### Computed band gap and volume per atom of crystals that contain aluminium

The band gap and volume per atom shown here for 17 crystals that contain aluminium come from r2SCAN calculations run in VASP 6.6.1.

```
crystal               band gap (eV)  volume per atom (Å³)
AlGa2Co3 (P4/mmm)               0.0                 11.41
Ti2AlMoC2 (P6_3mc)              0.0                 12.38
Al4CoNi (I422)                  0.0                 13.69
AlCu2Ag2 (Immm)                 0.0                 14.47
YSc2AlN4 (Pmmm)                 0.7                 11.54
AlCo5Si4 (P4/mmm)               0.0                 10.66
AlCu3Ag4 (Pmm2)                 0.0                 14.88
AlGaTeSeS (Cc)                  2.3                 27.39
Al2Ga2Sb3P (Pm)                 0.0                 26.88
Al2Cu5Ag (R-3m)                 0.0                 12.90
La2AlFeO6 (Fm-3m)               1.4                 11.42
Al7As6P (R3)                    1.8                 22.50
Al8As5P3 (Amm2)                 1.7                 21.93
LaTiAlPbO6 (P4/nmm)             1.9                 11.57
AlInP2 (P4/mmm)                 0.0                 18.58
Al2Au (antifluorite)            0.0                 18.04
LiHf2AlO6 (Pmm2)                2.9                 12.51
```

For this set of crystals, band gap and volume per atom vary without any clear connection. The 4 crystals that contain phosphorus have a mean volume per atom of 22.47 Å³, the others one of 14.07 Å³. With 27.39 Å³, AlGaTeSeS has the largest volume per atom listed, while AlCo5Si4 has the smallest at 10.66 Å³.